## Comparing crystals of space group R-3m by volume per atom, minimum optical phonon frequency, elastic constant C33 and Debye temperature

The table below lists the volume per atom, minimum optical phonon frequency, elastic constant C33 and Debye temperature of 12 crystals of space group R-3m, all calculated with PET-MAD-S 1.6+D3(BJ) in UPET.

| crystal | volume per atom (Å³) | min. optical phonon at Γ (cm⁻¹) | C33 (GPa) | elastic Debye temperature (K) |
|---|---|---|---|---|
| SiGe5N8 | 9.480 | 158 | 579.81 | 842.6 |
| B6Sb | 10.141 | 179 | 356.63 | 872.5 |
| KCoO2 | 10.893 | 142 | 292.29 | 632.3 |
| NaAsF4 | 12.445 | -250 | 82.70 | 334.8 |
| LiBiF4 | 13.412 | -200 | 46.37 | 253.4 |
| NaYF4 | 13.606 | 117 | 76.47 | 438.5 |
| NaSbF4 | 13.927 | -130 | 73.70 | 360.2 |
| NaBiF4 | 14.688 | 80 | 45.74 | 275.2 |
| CaPbF4 | 15.298 | 87 | 122.98 | 304.6 |
| RbYF4 | 16.739 | 74 | 89.19 | 337.8 |
| Li5Br2Cl3 | 17.703 | 51 | 64.62 | 359.9 |
| CsYF4 | 18.162 | 63 | 102.65 | 299.4 |

Look down the table and a trend appears: crystals whose elastic constant C33 is higher usually have a minimum optical phonon frequency that is higher. The trend does not hold for NaAsF4 and NaBiF4. With 82.70 GPa against 45.74 GPa, NaAsF4 is the one whose elastic constant C33 is higher, but its minimum optical phonon frequency is lower (-250 cm⁻¹ against 80 cm⁻¹). CsYF4 and NaYF4 break the pattern too: CsYF4 has the higher elastic constant C33 (102.65 GPa against 76.47 GPa), yet its minimum optical phonon frequency is lower than that of NaYF4 (63 cm⁻¹ against 117 cm⁻¹).

If you spot a negative phonon frequency in the table, read it as an imaginary frequency. Its presence means the structure is not stable as it stands.